For this entry we calculated the maximum shift of a host atom and defect formation energy of 15 carbon vacancies, using PET-MAD-S 1.6 as implemented in UPET.

| crystal | crystal structure | defect | max. shift of a host atom (Å) | defect formation energy (eV) |
|---|---|---|---|---|
| TaVC2 | P4/mmm | C vacancy (next to 4 Ta and 2 V), cell of 31 atoms | 0.086 | 0.7 |
| ZrHfC2 | Pmmn | C vacancy (next to 2 Hf and 4 Zr), cell of 31 atoms | 0.119 | 1.1 |
| Ga4C3 | R-3m | C vacancy (4-fold site), cell of 27 atoms | 0.074 | 0.6 |
| TaC | I4/mmm | C vacancy, −1.6% biaxial strain in the (001) plane, cell of 31 atoms | 0.018 | 0.5 |
| Si5Ge2C | Pm | C vacancy, cell of 31 atoms | 1.908 | −0.6 |
| HfTa4C5 | R-3m | C vacancy (site 1 of 3), cell of 39 atoms | 0.054 | 1.3 |
| NbW2Mo2C5 | P3m1 | C vacancy (next to 6 Mo), cell of 39 atoms | 0.046 | 1.8 |
| Nb4PC2S | P-6m2 | C vacancy, +2.4% biaxial strain in the (0001) plane, cell of 31 atoms | 0.057 | 1.5 |
| Si3GeSn2C4 | P3m1 | C vacancy (next to 3 Si and 1 Sn), cell of 39 atoms | 0.403 | 1.9 |
| TaNbC2 | R-3m | C vacancy, cell of 27 atoms | 0.074 | 0.4 |
| HfTaNbC3 | Imm2 | C vacancy (site 2 of 3), cell of 29 atoms | 0.098 | 1.1 |
| Zr3NbC4 | R-3m | C vacancy (next to 6 Zr), cell of 31 atoms | 0.091 | 1.3 |
| Ta3NbC4 | Pmmm | C vacancy (site 1 of 3), cell of 31 atoms | 0.045 | 0.6 |
| ZrTa2C3 | P-3m1 | C vacancy (next to 3 Ta and 3 Zr), cell of 23 atoms | 0.071 | 1.3 |
| Zr2CS | P6_3/mmc | C vacancy, cell of 31 atoms | 0.079 | 2.7 |

Do not look for a trend between the defect formation energy and the maximum shift of a host atom here, because the table does not show one. No crystal in the table has a maximum shift of a host atom above that of the C vacancy in Si5Ge2C (1.908 Å) or below that of the C vacancy in TaC (0.018 Å).

We treat the defects as neutral, and the defect energies are given for exchange of atoms with the pure elements.